Computed gap between filled and empty levels and defect formation energy for a set of point defects in crystals that contain silver

Here the calculated gap between filled and empty levels and defect formation energy are shown for 12 point defects in crystals that contain silver. The values come from PBEsol calculations carried out in VASP.

<table>
<tr><th>crystal</th><th>crystal structure</th><th>defect</th><th>gap between filled and empty levels (eV)</th><th>defect formation energy (eV)</th></tr>
<tr><td>NaAgBrCl</td><td>R3m</td><td>Na-on-Ag antisite, cell of 28 atoms</td><td>2.24</td><td>−2.719</td></tr>
<tr><td>CsKAg4IBrCl4</td><td>Pm</td><td>O interstitial, cell of 25 atoms</td><td>1.45</td><td>0.709</td></tr>
<tr><td>TaNbAg2O6</td><td>R-3</td><td>Nb-on-Ta antisite, cell of 40 atoms</td><td>1.27</td><td>0.601</td></tr>
<tr><td>LiTa2AgO6</td><td>R3</td><td>O vacancy (4-fold site), cell of 39 atoms</td><td>0.74</td><td>4.924</td></tr>
<tr><td>InAgS2</td><td>Fdd2</td><td>S vacancy, −1% biaxial strain in the (110) plane, cell of 31 atoms</td><td>0.69</td><td>1.884</td></tr>
<tr><td>CoAgO2</td><td>R-3m</td><td>O vacancy, cell of 27 atoms</td><td>0.43</td><td>3.048</td></tr>
<tr><td>Ag4TeSe</td><td>Pc</td><td>Se-on-Te antisite, cell of 24 atoms</td><td>0.04</td><td>0.029</td></tr>
<tr><td>Na3Ag2Cl5</td><td>Immm</td><td>Na interstitial, cell of 31 atoms</td><td>0.00</td><td>−0.216</td></tr>
<tr><td>KAgTe</td><td>P4/nmm</td><td>Ag vacancy, cell of 23 atoms</td><td>0.00</td><td>0.444</td></tr>
<tr><td>Li3Ag3BrCl5</td><td>P3m1</td><td>Ag interstitial, cell of 37 atoms</td><td>0.00</td><td>1.901</td></tr>
<tr><td>Ag3PO4</td><td>P-43n</td><td>P vacancy, cell of 31 atoms</td><td>0.00</td><td>11.651</td></tr>
<tr><td>Li2AgCl3</td><td>Immm</td><td>Cl interstitial, cell of 31 atoms</td><td>0.00</td><td>1.207</td></tr>
</table>

The 3 crystals that contain bromine have a mean gap between filled and empty levels of 1.23 eV, against 0.35 eV for the rest. For these crystals, the gap between filled and empty levels does not follow the defect formation energy in any clear way.